Degree of spin polarisation near the Fermi level, density of states near the Fermi level and maximum atomic spin moment across a set of crystals of four elements

In this section we turn to 8 crystals of four elements, whose degree of spin polarisation near the Fermi level, density of states near the Fermi level and maximum atomic spin moment were calculated with r2SCAN+rVV10 using the unnamed code and are set out in the table below. It should be said that the structures were not relaxed in these calculations but had been relaxed beforehand with PBE+D3(BJ). Unlike the other columns, the mean atomic mass requires no calculation of this kind, since it is fixed by the formula alone.

```
crystal,structure,degree of spin polarisation (%),mean atomic mass (u),DOS within 0.2 eV of the Fermi level (states/eV per atom),max. spin moment of an atom (μB)
VGaSe2S2,P-6m2,46.7,57,0.484,1.12
VPSe2S2,P3m1,20.7,51,0.220,0.88
VMoSeS3,P3m1,48.1,54,0.095,0.86
ScVSe2S2,P3m1,14.7,53,0.267,0.94
VCoSe2S2,P-6m2,26.2,55,0.379,0.95
VMnSe2S2,P-6m2,49.3,55,0.324,2.62
VAsSe2S2,P3m1,15.1,58,0.251,0.92
VBiSe2S2,P3m1,26.6,80,0.377,1.07
```

- The largest maximum atomic spin moment in the table belongs to VMnSe2S2 and the smallest to VMoSeS3, the two values being 2.62 μB and 0.86 μB.
- The density of states near the Fermi level broadly follows the maximum atomic spin moment, so that crystals whose maximum atomic spin moment is larger tend to have a density of states near the Fermi level that is higher too.
- The tendency does not hold everywhere. Compared with VCoSe2S2, VMnSe2S2 has the larger maximum atomic spin moment (2.62 μB against 0.95 μB) but a density of states near the Fermi level that is lower, 0.324 states/eV per atom against 0.379 states/eV per atom.